Results for crystals that contain phosphorus: formation energy, density and band gap

For 10 crystals that contain phosphorus we compute the formation energy, density and band gap with r2SCAN in VASP. The table gives the values.

```
crystal         structure  formation energy (eV/atom)  density (g/cm³)  band gap (eV)
In2PTe               R-3m                       -0.27            6.468            0.0
In4SbP2N             Pmm2                       -0.15            5.529            0.0
Pt2P         antifluorite                       -0.24           14.938            0.0
Ga3In3As5P           Pmm2                       -0.40            5.296            0.4
Ga3Sb2P              Imm2                       -0.29            5.215            0.5
In2BP3              I-4m2                       -0.04            4.523            0.6
Al6Sb4AsP              Pm                       -0.35            3.910            0.9
Al3GaIn6P10            C2                       -0.48            4.066            1.7
Al8As5P3             Amm2                       -0.67            3.234            1.7
CsK2P             Heusler                       -0.31            2.994            1.8
```

The 3 crystals that contain aluminium have a mean band gap of 1.4 eV, and the others have one of 0.5 eV. In most cases a larger band gap comes with a lower density. A case that does not fit is the comparison of Al3GaIn6P10 (band gap 1.7 eV, density 4.066 g/cm³) with Al6Sb4AsP (band gap 0.9 eV, density 3.910 g/cm³), where the larger band gap is accompanied by a higher density.